The table below lists the defect formation energy and maximum shift of a host atom of 9 point defects in crystals that contain silicon, as I calculated them with PBE in the unnamed plane-wave code.

```
crystal    crystal structure                                                                      defect  defect formation energy (eV)  max. shift of a host atom (Å)
Co4NiSi10               C2/m                                  Si vacancy (site 5 of 5), cell of 29 atoms                          2.18                           0.17
Si2Ge5Sn                P3m1                                                Sn vacancy, cell of 31 atoms                          1.56                           0.59
NiPtSiGe              P2_1/m                                         Ge-on-Pt antisite, cell of 32 atoms                          2.59                           0.35
TiSi2                   Fddd  Si-on-Ti antisite, −3% biaxial strain in the (010) plane, cell of 36 atoms                          2.65                           0.11
ZnHgSiSe4                I-4                                                Hg vacancy, cell of 34 atoms                          2.21                           0.33
CoNiSi4                 Imma                           Co-on-Ni antisite (site 1 of 2), cell of 24 atoms                         -0.24                           0.03
Si2GeN4                 Imma                                  Si vacancy (4-fold site), cell of 55 atoms                          9.99                           0.26
Si4SnC5                  R3m                           Sn-on-Si antisite (site 3 of 4), cell of 30 atoms                          2.34                           0.25
TiTaSi4                 F222                                                Ti vacancy, cell of 35 atoms                          3.78                           0.14
```

I see no clear relation between the defect formation energy and the maximum shift of a host atom in this table. Separating out the 3 crystals that contain germanium gives a mean defect formation energy of 4.71 eV for them and 2.15 eV for the rest. The defect formation energy ranges from -0.24 eV for the Co-on-Ni antisite in CoNiSi4 to 9.99 eV for the Si vacancy in Si2GeN4. The defects are neutral, and their energies are for atoms exchanged with the pure elements.